### Single layers and their mean nearest-neighbour distance and minimum direct gap

We calculated the mean nearest-neighbour distance and minimum direct gap of 14 single layers with PBEsol, using the unnamed code, and collected the results in the table.

\begin{tabular}{lrr}
\hline
crystal & mean nearest-neighbour distance (Å) & minimum direct gap (eV) \\
\hline
CdSnO2 & 2.193 & 2.6 \\
Sn2SbPCl2 & 2.435 & 0.8 \\
Sc3SbTe6 & 2.853 & 0.8 \\
ScInSe3 & 2.656 & 2.0 \\
InBiS3 & 2.656 & 1.8 \\
WMoTe3S & 2.549 & 1.3 \\
MgGeSn2O4 & 2.025 & 2.5 \\
In5SbSe9 & 2.667 & 0.9 \\
NbRhS4 & 2.369 & 0.2 \\
In3SbTe6 & 2.865 & 0.6 \\
MgCdBr4 & 2.694 & 3.5 \\
Pb3ICl5 & 2.923 & 2.8 \\
VBiBr2N2 & 2.193 & 0.6 \\
AlBr3 & 2.498 & 4.1 \\
\hline
\end{tabular}

The minimum direct gap does not follow the mean nearest-neighbour distance in any clear way here. In5SbSe9 and MgCdBr4 have nearly the same mean nearest-neighbour distance (2.667 Å and 2.694 Å), but their minimum direct gap differs clearly: 0.9 eV against 3.5 eV.